Maximum zone-centre phonon frequency without LO shift and longitudinal speed of sound in crystals of space group Cc

For 12 crystals of space group Cc, the maximum zone-centre phonon frequency without LO shift and longitudinal speed of sound given below were obtained from PBEsol calculations performed in the unnamed plane-wave code.

| crystal | max. phonon at Γ, no LO shift (cm⁻¹) | longitudinal speed of sound (km/s) |
|---|---|---|
| CuGe2As3 | 270.6 | 4.6 |
| Ag2HgSnTe3S | 282.1 | 3.2 |
| CdPbAsP | 290.9 | 3.6 |
| MgAg2SnTe3S | 329.2 | 3.3 |
| Al2TeSeS | 455.1 | 3.7 |
| BeCd2Se3 | 477.7 | 4.0 |
| Ge2SnN4 | 833.1 | 6.1 |
| Ge2SiN4 | 884.2 | 8.5 |
| TiSiN2O | 946.9 | 7.7 |
| SiSnN2O | 947.9 | 5.6 |
| HfSiN2O | 997.7 | 6.1 |
| ZrSiN2O | 1003.3 | 7.4 |

A higher maximum zone-centre phonon frequency without LO shift generally goes with a higher longitudinal speed of sound in this set. MgAg2SnTe3S and CuGe2As3 run counter to this trend. The maximum zone-centre phonon frequency without LO shift is 329.2 cm⁻¹ for MgAg2SnTe3S and 270.6 cm⁻¹ for CuGe2As3, whereas the longitudinal speed of sound is 3.3 km/s and 4.6 km/s, so that the longitudinal speed of sound of MgAg2SnTe3S is lower despite its higher maximum zone-centre phonon frequency without LO shift.

A similar departure occurs for HfSiN2O and Ge2SiN4. Although HfSiN2O has the higher maximum zone-centre phonon frequency without LO shift (997.7 cm⁻¹, compared with 884.2 cm⁻¹ for Ge2SiN4), the longitudinal speed of sound of HfSiN2O is lower, at 6.1 km/s against 8.5 km/s. For TiSiN2O 946.9 cm⁻¹, ZrSiN2O 1003.3 cm⁻¹, HfSiN2O 997.7 cm⁻¹, which differ only in one element taken down a group, the maximum zone-centre phonon frequency without LO shift rises at some steps and falls at others. ZrSiN2O has the highest maximum zone-centre phonon frequency without LO shift in the table (1003.3 cm⁻¹), and CuGe2As3 the lowest maximum zone-centre phonon frequency without LO shift (270.6 cm⁻¹). Separating the 6 crystals that contain nitrogen from the others gives mean maximum zone-centre phonon frequency without LO shift values of 935.5 cm⁻¹ and 350.9 cm⁻¹, respectively.